## Films with (0001) faces: work function and mean nearest-neighbour distance

We ran PBEsol calculations in VASP for 17 films with (0001) faces, and the table gives their work function and mean nearest-neighbour distance.

| crystal | crystal structure | film | work function (eV) | mean nearest-neighbour distance (Å) |
|---|---|---|---|---|
| LaY(0001) | – | 12 Å, Y at the surface | 3.4 | 3.42 |
| NaBi3(0001) | P6_3/mmc | 5.6 Å | 3.6 | 3.33 |
| Mg(0001) | hcp | 12.8 Å | 3.8 | 3.18 |
| PrY2(0001) | – | 8 Å, Y at the surface | 3.8 | 3.11 |
| Al2In(0001) | – | 8 Å, Al at the surface | 4.4 | 3.04 |
| Ag(0001) | P6_3/mmc | 4.7 Å | 4.5 | 2.87 |
| Pd(0001) | P6_3/mmc | 11.3 Å | 5.4 | 2.73 |
| In2Pt3(0001) | P6_3/mmc | 6.9 Å | 4.8 | 2.70 |
| Zn(0001) | hcp | 21.6 Å | 4.2 | 2.61 |
| AlMoSi(0001) | P3_212 | 8.8 Å | 4.1 | 2.54 |
| Co2Rh3(0001) | – | 11 Å, Co at the surface | 4.8 | 2.53 |
| AlIn2Ni2(0001) | – | 10 Å, Al at the surface | 4.4 | 2.51 |
| Al3Ni2(0001) | R-3m | 9.9 Å | 4.3 | 2.48 |
| Mn3Al3Ir2(0001) | – | 8 Å, Al at the surface | 4.7 | 2.46 |
| CoIr(0001) | – | 8 Å, Ir at the surface | 5.5 | 2.43 |
| Co(0001) | P6_3/mmc | 6.0 Å | 5.1 | 2.41 |
| Mo2As2O(0001) | R-3m | 6.3 Å | 4.8 | 2.09 |

LaY(0001) tops the table in mean nearest-neighbour distance with 3.42 Å, while Mo2As2O(0001) comes last with 2.09 Å. In most pairs, the crystal with the larger mean nearest-neighbour distance has the smaller work function. The tendency does not hold for Pd(0001) and Al3Ni2(0001). The mean nearest-neighbour distance of Pd(0001) is larger, at 2.73 Å against 2.48 Å, but its work function is larger: 5.4 eV against 4.3 eV.